For 11 crystals of space group Immm, the maximum atomic spin moments given here were calculated with LDA, using SIESTA. The structural parameters on which these values rest were obtained in an earlier relaxation with PBEsol. The mean atomic mass is included for reference. It is derived from the composition, not calculated.

```
crystal    mean atomic mass (u)  max. spin moment of an atom (μB)
Ti2CrN3                      32                              1.86
Fe2MoB4                      36                              0.70
Sc2MnS3                      40                              3.98
Mn3P4                        41                              3.44
Sr3Fe2O5                     45                              2.30
Zr2VN3                       46                              0.80
Co2Ni3                       59                              1.55
Co2NiCu2                     61                              1.45
CrGe2Se3                     72                              3.82
Hf2CrN3                      75                              2.14
BaFe2P2I2                    81                              1.15
```

Of all entries, the maximum atomic spin moment is largest for Sc2MnS3 and smallest for Fe2MoB4, the values being 3.98 μB and 0.70 μB respectively. The maximum atomic spin moment does not appear to follow the mean atomic mass in any systematic way for the crystals listed here.